Density of states near the Fermi level and formation energy across a set of crystals that contain indium

We start from 15 crystals that contain indium. For each of them the table gives the density of states near the Fermi level and formation energy, calculated at the PBEsol level with Quantum ESPRESSO.

```
crystal,DOS within 0.2 eV of the Fermi level (states/eV per atom),formation energy (eV/atom)
InS (rock salt),0.48,-0.4598
GaIn4Bi2P3 (Imm2),0.10,-0.0442
In2W2BC (Amm2),0.47,0.3381
AlInP2 (R-3m),0.47,-0.1838
In4Au (C2/m),0.39,-0.0600
Al3In2Sb4N (R3m),0.16,0.0656
GaIn2AsN2 (P3m1),0.21,0.0081
AlIn3Sb3As (R3m),0.49,-0.0155
GaIn (CsCl type),0.41,0.0499
In4Ag3Au (P3m1),0.32,0.0027
InCuO2 (P4mm),0.30,-0.7639
InAg2AuPd (R3m),0.31,-0.0780
Hf3InN4 (Pm-3m),0.31,-1.2967
Ti2InN3 (P-3m1),0.30,-1.1291
In4As2PN (R3m),0.10,-0.0033
```

Sorting the crystals by formation energy does not bring any order into the density of states near the Fermi level. Among the crystals that contain nitrogen, 5 in number, the density of states near the Fermi level averages 0.22 states/eV per atom. The other crystals average 0.37 states/eV per atom.